### Density, formation energy and band gap of crystals of four elements

Each row of the table is one of 15 crystals of four elements. The columns give the density, formation energy and band gap from MS2 calculations. VASP was used for all of them.

\begin{tabular}{lrrr}
\hline
crystal & density (g/cm³) & formation energy (eV/atom) & band gap (eV) \\
\hline
ScAl2In3N6 (P31m) & 5.390 & -0.716 & 1.3 \\
GaBSbN (Pmn2\_1) & 6.141 & 0.052 & 0.0 \\
Al3GaSb2As2 (Pm) & 4.383 & -0.353 & 1.1 \\
AlGa2Sb2As (Imm2) & 5.059 & -0.225 & 0.5 \\
AlGaBiAs (I2\_12\_12\_1) & 5.905 & -0.167 & 0.3 \\
Sr2VAlO6 (Fm-3m) & 5.287 & -3.032 & 1.5 \\
Rb2CdI2Cl2 (I4/mmm) & 3.922 & -1.505 & 2.8 \\
Al2In2PN3 (Pmm2) & 4.983 & -0.490 & 0.0 \\
TaNbIn2O8 (P2) & 7.219 & -2.462 & 3.7 \\
NaLaTi2O6 (I-42m) & 5.098 & -3.230 & 2.5 \\
BaZr2PbO6 (P4mm) & 7.073 & -3.055 & 3.2 \\
Li2PbBiP (P4mm) & 6.392 & -0.152 & 0.0 \\
Sr2NbAlO6 (Fm-3m) & 5.442 & -3.136 & 3.1 \\
Bi4Se4I3Br (Pm) & 6.712 & -0.496 & 1.7 \\
Hg5Te2Se2S (Imm2) & 7.862 & -0.145 & 0.0 \\
\hline
\end{tabular}

Crystals with a larger band gap mostly have a lower formation energy. This is a tendency, not a strict rule. An exception appears with TaNbIn2O8 and NaLaTi2O6. Of the two, TaNbIn2O8 has the larger band gap: 3.7 eV versus 2.5 eV. Its formation energy, however, is higher: −2.462 eV/atom versus −3.230 eV/atom. We see the same break with AlGaBiAs and Al2In2PN3. For AlGaBiAs, the band gap is 0.3 eV. For Al2In2PN3, it is 0.0 eV. So AlGaBiAs has the larger band gap of the two. Still, its formation energy is higher: −0.167 eV/atom for AlGaBiAs and −0.490 eV/atom for Al2In2PN3.

The calculations treat all these crystals alike. They do not reveal whether each can be made. Some exist only on paper.